We calculate the band gaps of 8 crystals of space group P3m1 with revPBE, using FLEUR, and collect the results in the table below. Before these calculations, the crystal structures are relaxed with rev-vdW-DF2. The mean atomic mass is fixed by the formula and needs no calculation.

| crystal | band gap (eV) | mean atomic mass (u) |
|---|---|---|
| GaGe2BiTe5 | 0.000 | 118.0 |
| VGe2SbTe5 | 0.000 | 106.2 |
| Hf3Se2S4 | 0.564 | 91.3 |
| Sn3Se2S4 | 0.838 | 71.4 |
| Mo2TeSeS2 | 0.402 | 77.1 |
| GaGe2SbTe5 | 0.000 | 108.3 |
| W2SeS3 | 0.985 | 90.5 |
| Hf2TeSeS2 | 0.000 | 104.6 |

- In most cases, the crystal with the larger band gap has the lower mean atomic mass.
- Hf3Se2S4 departs from this trend: its band gap is larger than that of Mo2TeSeS2 (0.564 eV against 0.402 eV), yet its mean atomic mass is higher (91.3 u against 77.1 u).
- For the 5 crystals that contain tellurium, we find a mean band gap of 0.080 eV. The remaining crystals average 0.796 eV.